The table lists the lattice parameter b, density and mean nearest-neighbour distance of 6 crystals of space group P2/m that contain tin, calculated with PBEsol in SIESTA.

| crystal | b (Å) | density (g/cm³) | mean nearest-neighbour distance (Å) |
|---|---|---|---|
| InAu2PdSn4 | 4.338 | 9.648 | 2.746 |
| CuAu3Sn4 | 4.327 | 10.833 | 2.733 |
| Ni2CuAuSn4 | 4.061 | 9.621 | 2.569 |
| Ni2CuAgSn4 | 4.039 | 8.601 | 2.572 |
| HfSn3O8 | 3.244 | 7.317 | 2.084 |
| Zr2GeSnO8 | 3.174 | 5.785 | 2.013 |

No crystal here exceeds InAu2PdSn4 in lattice parameter b, and none falls below Zr2GeSnO8. A larger lattice parameter b is, for the most part, accompanied by a higher density.

Compare InAu2PdSn4 and CuAu3Sn4: the first has the larger lattice parameter b, 4.338 Å against 4.327 Å, but its density is lower, 9.648 g/cm³ against 10.833 g/cm³. Averaged over the 3 crystals that contain gold, the lattice parameter b is 4.242 Å. Over the remaining crystals it is 3.486 Å.